Below are 14 crystals that contain molybdenum. For each one, the table gives electron–phonon coupling constant and formation energy. The values come from r2SCAN calculations in the unnamed code.

```
crystal             electron–phonon coupling λ  formation energy (eV/atom)
TaMoSi (Fmmm)                             0.92                     -0.4356
Ta5Mo (Cmmm)                              0.80                     -0.0589
Ru3Mo (P6_3/mmc)                          0.78                     -0.0539
Mo2AsN (P-6m2)                            0.68                     -0.1814
CuMo3 (Cu3Au type)                        0.46                      0.2075
Nb5Mo3 (P4/mmm)                           0.37                     -0.1152
AlNiWMo (F-43m)                           0.35                     -0.0220
AlCuMo (Imma)                             0.35                     -0.2037
Nb4MoC2N3 (P-6m2)                         0.29                     -0.9121
TaMo2 (P-3m1)                             0.25                     -0.1150
W7Mo (Pm-3)                               0.24                      0.1167
Ti2MoSi6 (C222)                           0.24                     -0.5141
Ta2WMo3 (P4/mmm)                          0.20                     -0.1628
W3Mo2C5 (P-6m2)                           0.17                     -0.2253
```

CuMo3 has the highest formation energy, at 0.2075 eV/atom. Nb4MoC2N3 has the lowest, at -0.9121 eV/atom. Sorting by electron–phonon coupling constant gives no clear order in formation energy. The two look unrelated in this set.